### The density, lattice parameter a and lattice parameter b of crystals of space group Cmm2 that contain tin

I ran GFN1-xTB calculations in tblite 0.8.0 for 6 crystals of space group Cmm2 that contain tin, and the table gives the density, lattice parameter a and lattice parameter b that came out of them. The mean atomic mass is not a result of the calculations. It follows from the formula.

| crystal | mean atomic mass (u) | density (g/cm³) | a (Å) | b (Å) |
|---|---|---|---|---|
| Si21Ge2Sn | 35.57 | 2.499 | 9.71 | 11.88 |
| Si3Ge2SnC2 | 46.53 | 4.741 | 6.19 | 8.07 |
| Si5GeSn2 | 56.31 | 3.958 | 7.92 | 8.15 |
| Si5Sn3 | 62.07 | 4.201 | 8.01 | 8.20 |
| Si4GeSn3 | 67.64 | 4.373 | 8.26 | 8.44 |
| Si5Sn2Pb | 73.13 | 4.736 | 7.99 | 8.33 |

A larger lattice parameter a usually goes with a larger lattice parameter b here. Compare Si5Sn3 with Si5Sn2Pb. Although Si5Sn3 has the larger lattice parameter a, 8.01 Å against 7.99 Å, its lattice parameter b of 8.20 Å is smaller than that of Si5Sn2Pb, 8.33 Å. I find the largest lattice parameter a for Si21Ge2Sn, 9.71 Å, and the smallest for Si3Ge2SnC2, 6.19 Å.